The Young's modulus and band gap of crystals that contain silicon

Calculations with r2SCAN in VASP 6.6.1 give the Young's modulus and band gap for each of the 9 crystals that contain silicon in the table.

\begin{tabular}{lrrr}
\hline
crystal & structure & Young's modulus (GPa) & band gap (eV) \\
\hline
ZrSiGeSnO8 & I-4m2 & 244 & 3.63 \\
SiGeSn2O8 & I-4m2 & 234 & 2.47 \\
YAgSi & P-62m & 148 & 0.00 \\
Si7Sn & P-4m2 & 147 & 0.46 \\
Si5Sn3 & Amm2 & 107 & 0.00 \\
Mg2SiGeAs4 & I-4 & 80 & 1.45 \\
SiS2 & I-42d & 53 & 3.55 \\
Sr6Si2SO & C2/m & 50 & 0.92 \\
SiSe2 & I-42d & 42 & 2.86 \\
\hline
\end{tabular}

In this table, the band gap and the Young's modulus show no clear relation to each other.